Here are the calculated minimum direct gaps for 19 crystals with the rock-salt structure, obtained with G0W0@PBE in VASP. These values rest on structures relaxed with PBEsol. The mean atomic mass in the table is not a calculated result. It follows from the formula.

| crystal | mean atomic mass (u) | minimum direct gap (eV) |
|---|---|---|
| KCl | 37.3 | 8.117 |
| CaS | 36.1 | 5.030 |
| NaF | 21.0 | 10.642 |
| NaBr | 51.4 | 6.755 |
| NaI | 74.9 | 5.799 |
| RbI | 106.2 | 6.146 |
| LiF | 13.0 | 13.584 |
| CsCl | 84.2 | 7.606 |
| BeO | 12.5 | 11.200 |
| CaTe | 83.8 | 3.969 |
| AgI | 117.4 | 3.588 |
| PbSe | 143.1 | 0.606 |
| RbCl | 60.5 | 7.764 |
| NaCl | 29.2 | 8.038 |
| KH | 20.1 | 5.950 |
| TlBr | 142.1 | 3.087 |
| TlI | 165.6 | 2.819 |
| CsI | 129.9 | 6.239 |
| TlCl | 119.9 | 3.457 |

As a tendency, a larger minimum direct gap goes with a lower mean atomic mass. Compare CsCl with CaS: minimum direct gap 7.606 eV against 5.030 eV, mean atomic mass 84.2 u against 36.1 u. The minimum direct gap of CsCl is larger, and still its mean atomic mass is higher. Likewise, the minimum direct gap of RbCl is larger than that of KH (7.764 eV and 5.950 eV), yet its mean atomic mass is higher, with 60.5 u for RbCl and 20.1 u for KH. The mean minimum direct gap is 3.121 eV for the 3 crystals that contain thallium and 6.940 eV for the remainder.